Here we compare minimum direct gaps for 12 crystals of space group P3m1. The values come from calculations with PBEsol, run in CP2K 2026.2. All structures come from an earlier relaxation with PBE. The formula fixes the mean atomic mass. It is not an output of the calculations.

```
crystal,mean atomic mass (u),minimum direct gap (eV)
AlGa2As3,65,0.400
Ga2InBN4,40,0.779
Ga3AlN4,37,2.030
Y2Al3BN6,29,1.665
Al3Ga2BN6,26,2.797
Al3InB2N6,25,1.002
AlGaBN3,25,3.092
YAl7N8,24,2.556
Al7GaN8,23,3.251
Al3GaB2N6,21,3.431
SiC,20,2.376
Al7BN8,19,3.886
```

At the top of the range is Al7BN8, with the largest minimum direct gap: 3.886 eV. At the bottom is AlGa2As3, with 0.400 eV. Look at minimum direct gap and mean atomic mass side by side. A larger minimum direct gap usually comes with a lower mean atomic mass. AlGaBN3 goes against this. Its minimum direct gap is larger than that of SiC, 3.092 eV against 2.376 eV. Yet its mean atomic mass is higher: 25 u against 20 u.